Below are 6 crystals of space group I4/mmm with their Young's modulus, volume per atom, effective electron mass and elastic constant C33, as calculated in CP2K with PBE.

| crystal | Young's modulus (GPa) | volume per atom (Å³) | electron mass (mₑ) | C33 (GPa) |
|---|---|---|---|---|
| SnPb4Te5 | 62.60 | 35.044 | 0.129 | 107.12 |
| Bi2SeO2 | 71.17 | 19.516 | 0.148 | 112.51 |
| Sr4Sb2O | 68.70 | 31.516 | 0.197 | 73.00 |
| Sc3In2N5 | 291.61 | 12.207 | 0.269 | 291.24 |
| Li2PdH4 | 32.93 | 9.658 | 0.350 | 65.45 |
| Ba3Sc2S6 | 61.02 | 28.426 | 0.999 | 81.96 |

Sc3In2N5 comes out with the highest elastic constant C33, at 291.24 GPa, while Li2PdH4 has the lowest elastic constant C33, at 65.45 GPa. On the whole, the Young's modulus and the elastic constant C33 go up together: a higher Young's modulus tends to come with a higher elastic constant C33. Sr4Sb2O and SnPb4Te5 do not follow this. The Young's modulus of Sr4Sb2O is higher (68.70 GPa versus 62.60 GPa), but its elastic constant C33 of 73.00 GPa is lower than the 107.12 GPa of SnPb4Te5.